# Point defects in crystals that contain silicon: defect formation energy and maximum gap near the Fermi level

The defect formation energy and maximum gap near the Fermi level of 7 point defects in crystals that contain silicon are collected here. Each value is the result of a calculation with r2SCAN in GPAW.

```
crystal,crystal structure,defect,defect formation energy (eV),max. gap near the Fermi level (eV)
SiGeO4,P-42_1m,"Si vacancy, cell of 23 atoms",15.13,3.519
YScSi2O7,C2,"O vacancy (site 1 of 4), cell of 32 atoms",6.28,3.116
SiGe3C4,Cm,"Ge-on-C antisite (site 2 of 4), cell of 32 atoms",4.21,1.417
SiGe2Sn3N8,Imm2,"Sn-on-Ge antisite, cell of 28 atoms",0.32,1.407
Si4SnC5,R3m,"Sn-on-Si antisite (site 1 of 4), cell of 40 atoms",2.51,1.096
Si3GeSn2N8,Pm,"H interstitial, cell of 29 atoms",0.57,0.671
SiS,–,"S vacancy, sheet, cell of 47 atoms",1.31,0.540
```

Crystals with a higher defect formation energy tend to have a larger maximum gap near the Fermi level as well. The S vacancy in SiS and the Sn-on-Ge antisite in SiGe2Sn3N8 go against this. Although the S vacancy in SiS has the higher defect formation energy of the two (1.31 eV and 0.32 eV), its maximum gap near the Fermi level of 0.540 eV is smaller than the 1.407 eV of the Sn-on-Ge antisite in SiGe2Sn3N8.

Splitting the table helps here. The 3 crystals that contain tin have a mean defect formation energy of 1.13 eV, the others one of 6.73 eV. Among these crystals, the Si vacancy in SiGeO4 has the highest defect formation energy (15.13 eV) and the Sn-on-Ge antisite in SiGe2Sn3N8 the lowest defect formation energy (0.32 eV).

These energies are for neutral defects. The pure elements serve as the source and sink of atoms.